Listed are 11 crystals of space group Cmm2 and their lattice parameter a, lattice parameter b and density. The calculations used Stillinger-Weber and were carried out in LAMMPS.

| crystal | a (Å) | b (Å) | density (g/cm³) |
|---|---|---|---|
| CdHg3Te2S2 | 8.70 | 8.58 | 7.38 |
| ZnCd3Te2Se2 | 8.68 | 8.71 | 5.77 |
| Zn2Cd3Hg3Se8 | 8.44 | 8.44 | 6.65 |
| ZnCd3Te2S2 | 8.44 | 8.54 | 5.40 |
| Zn3CdTe2Se2 | 8.43 | 8.44 | 5.59 |
| Zn2CdHgTe2Se2 | 8.42 | 8.64 | 6.35 |
| Zn3CdTe2S2 | 8.25 | 8.27 | 5.15 |
| ZnCd3Se2S2 | 8.25 | 8.26 | 5.20 |
| Zn3CdTeSe2S | 8.22 | 8.23 | 5.27 |
| Zn6Cd2Te2SeS5 | 8.12 | 8.12 | 4.88 |
| Zn3CdSe2S2 | 7.97 | 7.97 | 4.88 |

Crystals with a larger lattice parameter b tend to have a larger lattice parameter a as well. Zn2CdHgTe2Se2 and Zn2Cd3Hg3Se8 go against this. Although Zn2CdHgTe2Se2 has the larger lattice parameter b of the two (8.64 Å and 8.44 Å), its lattice parameter a of 8.42 Å is smaller than the 8.44 Å of Zn2Cd3Hg3Se8. The lattice parameter b ranges from 7.97 Å for Zn3CdSe2S2 to 8.71 Å for ZnCd3Te2Se2. The mean lattice parameter b is 8.28 Å for the 7 crystals that contain sulfur and 8.56 Å for all others.